**Data set on crystals that contain aluminium: effective electron mass, band gap and effective hole mass**

For 8 crystals that contain aluminium, the effective electron mass, band gap and effective hole mass were computed with PBEsol using GPAW, and the results are collected in the following table. Prior to these calculations, the structures had been relaxed using LDA. Mean atomic masses were derived from the formulas and are not outputs of the calculations.

```
crystal,structure,mean atomic mass (u),electron mass (mₑ),band gap (eV),hole mass (mₑ)
AlGa6InAs8,I-42m,72.5,0.04,0.7,0.1
Al3In3As5P,P3m1,69.2,0.06,0.6,0.1
Al3GaSbAs3,Cm,62.1,0.29,0.9,0.2
ScAl2InAs4,P3m1,64.2,0.90,0.6,0.3
YScAl2N4,P2/m,30.5,0.33,0.5,0.5
AlGaO3,R32,28.9,0.33,4.3,1.5
LuAlO3,R32,50.0,0.41,4.2,1.6
LuAl2GaO6,R3,39.5,0.37,4.4,1.9
```

The 3 crystals that contain oxygen have a mean effective hole mass of 1.7 mₑ, against 0.2 mₑ for the rest. When the crystals are compared in pairs, the one with the higher mean atomic mass usually has the smaller effective hole mass. This does not hold for LuAlO3 compared with YScAl2N4. With a higher mean atomic mass, 50.0 u versus 30.5 u, LuAlO3 nonetheless has a larger effective hole mass, 1.6 mₑ versus 0.5 mₑ.